For 10 sulfur-doped crystals, unnamed-code calculations at the PBEsol level give the gap between filled and empty levels, distance to the site's neighbours and substitution energy shown below.

```json
[
  {"crystal": "CdGeP2", "crystal structure": "I-42d", "defect": "S-doped, cell of 32 atoms", "gap between filled and empty levels (eV)": 0.00, "mean distance to neighbours (Å)": 2.5208, "substitution energy (eV)": 0.1},
  {"crystal": "Sc2InN3", "crystal structure": "P-3m1", "defect": "S-doped, cell of 24 atoms", "gap between filled and empty levels (eV)": 0.00, "mean distance to neighbours (Å)": 2.4183, "substitution energy (eV)": 1.3},
  {"crystal": "Ge3As4", "crystal structure": "P31c", "defect": "S-doped, cell of 28 atoms", "gap between filled and empty levels (eV)": 0.00, "mean distance to neighbours (Å)": 2.4143, "substitution energy (eV)": -0.1},
  {"crystal": "CaF2", "crystal structure": "fluorite", "defect": "S-doped, cell of 48 atoms", "gap between filled and empty levels (eV)": 0.00, "mean distance to neighbours (Å)": 2.6279, "substitution energy (eV)": 7.2},
  {"crystal": "SiGe5N8", "crystal structure": "Cc", "defect": "S-doped, cell of 28 atoms", "gap between filled and empty levels (eV)": 0.00, "mean distance to neighbours (Å)": 2.2941, "substitution energy (eV)": 2.4},
  {"crystal": "ZnCu2SiTe4", "crystal structure": "I-42m", "defect": "S-doped, cell of 32 atoms", "gap between filled and empty levels (eV)": 0.20, "mean distance to neighbours (Å)": 2.3007, "substitution energy (eV)": -0.6},
  {"crystal": "SrTiO3", "crystal structure": "I4/mcm", "defect": "S-doped, cell of 40 atoms", "gap between filled and empty levels (eV)": 1.61, "mean distance to neighbours (Å)": 2.2860, "substitution energy (eV)": 4.3},
  {"crystal": "TiBi2O5", "crystal structure": "Cmc2_1", "defect": "S-doped, cell of 32 atoms", "gap between filled and empty levels (eV)": 2.49, "mean distance to neighbours (Å)": 2.2260, "substitution energy (eV)": 2.6},
  {"crystal": "GdTaO4", "crystal structure": "C2/c", "defect": "S-doped, cell of 24 atoms", "gap between filled and empty levels (eV)": 2.86, "mean distance to neighbours (Å)": 2.3895, "substitution energy (eV)": 4.1},
  {"crystal": "Ca3SiO5", "crystal structure": "R3m", "defect": "S-doped, cell of 27 atoms", "gap between filled and empty levels (eV)": 3.66, "mean distance to neighbours (Å)": 2.1031, "substitution energy (eV)": 3.3}
]
```

The distance to the site's neighbours is largest for S-doped CaF2, at 2.6279 Å, and smallest for S-doped Ca3SiO5, at 2.1031 Å. As gap between filled and empty levels rises, distance to the site's neighbours mostly falls. S-doped GdTaO4 and S-doped SiGe5N8 break the pattern. The gap between filled and empty levels of S-doped GdTaO4 is larger (2.86 eV against 0.00 eV), but its distance to the site's neighbours is larger (2.3895 Å against 2.2941 Å). Averaged over the 3 crystals that contain silicon, the distance to the site's neighbours is 2.2326 Å. Over the remaining crystals it is 2.4118 Å. Each defect is neutral, and its energy refers to exchange of atoms with the pure elements.